Crystals of space group P2: band gaps

None of the values in this table are measured. The band gaps of these 10 crystals of space group P2 come from HSE06 calculations carried out in VASP. The structures used here had already been relaxed with another method, PBE. The mean atomic mass follows from the formula of each crystal and was not calculated.

| crystal | mean atomic mass (u) | band gap (eV) |
|---|---|---|
| InGeBiTe4 | 129.55 | 0.000 |
| ZrHf2TiO8 | 52.01 | 4.505 |
| Hf3SiGe2O12 | 50.04 | 5.995 |
| MgZnW2O8 | 48.78 | 4.322 |
| SiGePbO6 | 44.88 | 3.042 |
| ZrHfTiGeO8 | 43.18 | 4.655 |
| ZrHfTi2O8 | 41.12 | 4.301 |
| MgCdMo2O8 | 38.05 | 3.762 |
| Na6BiSbO8 | 37.29 | 2.591 |
| TiSiCO6 | 20.44 | 5.302 |

Of all the crystals listed, Hf3SiGe2O12 has the largest band gap (5.995 eV) and InGeBiTe4 the smallest (0.000 eV). The mean atomic mass and the band gap of these crystals do not follow each other in any clear way.